The density and formation energy of 14 crystals of space group R-3m were obtained from r2SCAN calculations run in the unnamed plane-wave code, and the results are tabulated here.

\begin{tabular}{lrr}
\hline
crystal & density (g/cm³) & formation energy (eV/atom) \\
\hline
ThGa2C & 8.268 & 0.020 \\
Lu2Zn17 & 8.432 & -0.235 \\
MgZn3S4 & 4.369 & -0.931 \\
Mg4Hg3O7 & 8.453 & -1.720 \\
HfNbO4 & 8.809 & -3.102 \\
Sn4TeS3 & 5.513 & -0.356 \\
ZrFe6Ge4 & 7.854 & -0.215 \\
Ni3Sn2P2 & 7.281 & -0.218 \\
Li2Pd3SN8 & 5.357 & 0.816 \\
ZrTiN2 & 6.435 & -1.894 \\
NaAg4Sb2 & 7.238 & -0.116 \\
ZrNb3C4 & 7.444 & -0.798 \\
TaV2B6 & 7.737 & -0.722 \\
Al3In2N5 & 6.331 & -0.689 \\
\hline
\end{tabular}

The formation energy and the density appeared unrelated across the table. No crystal in the table had a density above that of HfNbO4, which was 8.809 g/cm³, or below that of MgZn3S4, which was 4.369 g/cm³.